### On the band gap and maximum atomic spin moment of crystals that contain iron

The table lists the band gap and maximum atomic spin moment of 8 crystals that contain iron, calculated with HSE06 in VASP 6.6.1. The crystal structures had been relaxed beforehand with r2SCAN. The mean atomic mass requires no calculation of the crystal. It follows from the formula alone.

```json
[
  {"crystal": "FeHO2", "structure": "Pmn2_1", "band gap (eV)": 2.58, "mean atomic mass (u)": 22.21, "max. spin moment of an atom (μB)": 4.275},
  {"crystal": "FeBO3", "structure": "R-3c", "band gap (eV)": 3.55, "mean atomic mass (u)": 22.93, "max. spin moment of an atom (μB)": 4.248},
  {"crystal": "InFeO3", "structure": "R3c", "band gap (eV)": 3.05, "mean atomic mass (u)": 43.73, "max. spin moment of an atom (μB)": 4.237},
  {"crystal": "FePO4", "structure": "P3_121", "band gap (eV)": 3.99, "mean atomic mass (u)": 25.14, "max. spin moment of an atom (μB)": 4.207},
  {"crystal": "CaFeClO2", "structure": "C2/m", "band gap (eV)": 2.83, "mean atomic mass (u)": 32.67, "max. spin moment of an atom (μB)": 4.176},
  {"crystal": "SrTiFe2O6", "structure": "P4/mmm", "band gap (eV)": 0.00, "mean atomic mass (u)": 34.32, "max. spin moment of an atom (μB)": 3.953},
  {"crystal": "RbFeBr4", "structure": "P4/mmm", "band gap (eV)": 1.72, "mean atomic mass (u)": 76.82, "max. spin moment of an atom (μB)": 3.915},
  {"crystal": "RbFeCl3", "structure": "P6_3/mmc", "band gap (eV)": 3.04, "mean atomic mass (u)": 49.53, "max. spin moment of an atom (μB)": 3.644}
]
```

The largest maximum atomic spin moment in the table belongs to FeHO2, the smallest maximum atomic spin moment to RbFeCl3. On the whole, a higher mean atomic mass goes with a smaller maximum atomic spin moment. The tendency does not hold for InFeO3 and CaFeClO2. Although InFeO3 has a higher mean atomic mass (43.73 u, compared with 32.67 u), its maximum atomic spin moment is larger: 4.237 μB against 4.176 μB.